# Computed formation energy and volume per atom for crystals that contain tin

The table below lists the formation energy and volume per atom of 12 crystals that contain tin, calculated with PET-MAD-S 1.6 in UPET 0.3.1. Unlike the other columns, the mean atomic mass is not calculated but is determined by the formula alone.

```
crystal             mean atomic mass (u)  formation energy (eV/atom)  volume per atom (Å³)
Ge7SnC4 (P3m1)                      56.3                      0.5882                 15.87
GeSn2C (P3m1)                       80.5                      0.6230                 21.80
Si7Ge2Sn (R3m)                      46.1                      0.0616                 21.97
Zr3Sn (Pm-3n)                       98.1                     -0.4257                 22.43
Si2Ge3Sn (I-4m2)                    65.5                      0.0550                 23.67
Si10GeSn5 (P2)                      59.2                      0.1329                 24.49
ZnAu2SnSe3S (Cm)                   105.9                     -0.3007                 24.98
SiGeSn (Cm)                         73.1                      0.0815                 25.54
Ge2Sn5C (Pm)                        93.9                      0.3929                 26.79
CdSn4Te4Se (I4mm)                  117.7                     -0.3252                 30.75
CdAu2SnTe4 (I-42m)                 141.9                     -0.2084                 33.27
CsSnPbBr5 (Fmmm)                   107.3                     -1.3786                 35.54
```

- A tendency can be observed for the mean atomic mass to be higher in crystals whose volume per atom is larger, though not without exceptions.
- Compared with GeSn2C, Si10GeSn5 has the larger volume per atom (24.49 Å³ against 21.80 Å³) and nevertheless the lower mean atomic mass (59.2 u against 80.5 u), contrary to the tendency.
- Averaged over the 7 crystals that contain germanium, the volume per atom is 22.88 Å³. For the others, the mean is 29.39 Å³.
- Of the crystals in the table, CsSnPbBr5 has the largest volume per atom (35.54 Å³) and Ge7SnC4 the smallest (15.87 Å³).